### Survey of crystals that contain zinc: density of states near the Fermi level and degree of spin polarisation near the Fermi level

This table gives calculated density of states near the Fermi level and degree of spin polarisation near the Fermi level for 13 crystals that contain zinc. The method is LDA, and the program is SIESTA 5.4.2. The crystal structures had been relaxed with PBEsol before these calculations. Unlike the other columns, the mean atomic mass comes from the chemical formula, not from the calculations.

```
crystal     structure  DOS within 0.2 eV of the Fermi level (states/eV per atom)  degree of spin polarisation (%)  mean atomic mass (u)
CaMnZn2        P4/nmm                                                       0.75                               49                    56
Mn2ZnAl        P4/mmm                                                       0.71                               44                    51
ZnCoPb2Se4     P4/mmm                                                       0.62                               73                   107
ZnCoSO           P3m1                                                       0.83                               86                    43
Ca2MnZnO6      P4/mmm                                                       0.75                               64                    30
ZnCo3Ni3Pd       P4mm                                                       1.21                               71                    66
ZnCoPb2O4      P4/mmm                                                       0.52                               70                    75
ZnCrFeCo        F-43m                                                       1.50                               33                    58
Mn2ZnS3          Immm                                                       0.56                               23                    45
Mn3Zn5Ag2      P4/mmm                                                       0.54                               38                    71
ScVZn2         P4/mmm                                                       1.01                                2                    57
ZnCoPb2S4      P4/mmm                                                       0.57                               71                    83
MnZn2Au        P4/mmm                                                       0.46                               38                    96
```

Of all entries, ZnCoSO shows the highest degree of spin polarisation near the Fermi level and ScVZn2 the lowest degree of spin polarisation near the Fermi level. Knowing the mean atomic mass of a crystal here says little about its degree of spin polarisation near the Fermi level. Among the 6 crystals that contain cobalt, the mean degree of spin polarisation near the Fermi level is 67 %. The other crystals give a mean of 37 %.